Calculated mean nearest-neighbour distance and density of crystals of three elements

The table below lists the mean nearest-neighbour distance and density of 10 crystals of three elements, as I calculated them with CHGNet 0.3.0 in the chgnet package. The column with the mean atomic mass is taken from the formula, not from the calculations.

| crystal | structure | mean nearest-neighbour distance (Å) | density (g/cm³) | mean atomic mass (u) |
|---|---|---|---|---|
| AlNiF5 | Immm | 1.83 | 3.655 | 25.81 |
| Mg3ZnS4 | P-43m | 2.41 | 2.471 | 33.32 |
| NbSbO4 | Cmmm | 2.06 | 5.550 | 46.44 |
| Pd4S5F3 | Imm2 | 2.23 | 4.710 | 53.58 |
| ZrHfO4 | P4/mmm | 2.21 | 8.302 | 55.62 |
| Al3NiPt | P3m1 | 2.47 | 7.351 | 66.94 |
| Hf2S3O | P2_1 | 2.29 | 6.804 | 78.19 |
| CeAsS | P4/nmm | 2.83 | 6.254 | 82.37 |
| Sc2GeTe4 | I-4m2 | 2.92 | 5.479 | 96.13 |
| Eu2TeS | P4/mmm | 3.14 | 6.231 | 115.90 |

Of the crystals listed, Eu2TeS has the largest mean nearest-neighbour distance (3.14 Å) and AlNiF5 the smallest mean nearest-neighbour distance (1.83 Å). In most pairs of crystals, the one with the larger mean nearest-neighbour distance also has the higher mean atomic mass. One deviation concerns Mg3ZnS4 and ZrHfO4: with 2.41 Å against 2.21 Å, Mg3ZnS4 has the larger mean nearest-neighbour distance, yet its mean atomic mass, 33.32 u, is lower than the 55.62 u of ZrHfO4.